**Crystals of three elements: elastic constant C12, elastic constant C11 and maximum zone-centre phonon frequency without LO shift**

Calculations with rev-vdW-DF2, run in VASP, provide the elastic constant C12, elastic constant C11 and maximum zone-centre phonon frequency without LO shift of the 12 crystals of three elements in the table below.

```
crystal            C12 (GPa)  C11 (GPa)  max. phonon at Γ, no LO shift (cm⁻¹)
MnH2O2 (P-3m1)            55     131.03                                3607.3
B2SbN3 (P6_3/mcm)        269     571.20                                1150.5
GePbC2 (P-6m2)           133     271.95                                 760.7
AlSiSe (R-3m)             31     111.47                                 488.6
ReSeS (P-3m1)             11     116.77                                 377.8
WMoSe4 (P-6m2)            40     184.00                                 342.8
MoTeSe (P6_3mc)           35     149.84                                 315.1
Ga2TeSe (R3m)             19      76.68                                 280.8
WSnSe4 (P-6m2)            27     111.09                                 271.9
ScSbSe3 (R3m)             26      87.51                                 262.8
CdPb2Cl6 (P3m1)           21      36.15                                 214.0
CdPb2I6 (P3m1)            13      28.03                                 131.1
```

Of all entries, MnH2O2 has the highest maximum zone-centre phonon frequency without LO shift, at 3607.3 cm⁻¹, and CdPb2I6 the lowest maximum zone-centre phonon frequency without LO shift, at 131.1 cm⁻¹. In most cases, a crystal with a higher maximum zone-centre phonon frequency without LO shift also shows a higher elastic constant C11. Compare AlSiSe with MoTeSe: the maximum zone-centre phonon frequency without LO shift is 488.6 cm⁻¹ for AlSiSe and 315.1 cm⁻¹ for MoTeSe, while the elastic constant C11 is 111.47 GPa and 149.84 GPa. So the crystal with the higher maximum zone-centre phonon frequency without LO shift here has the lower elastic constant C11. On average, the maximum zone-centre phonon frequency without LO shift is 334.3 cm⁻¹ for the 7 crystals that contain selenium and 1172.7 cm⁻¹ for the rest.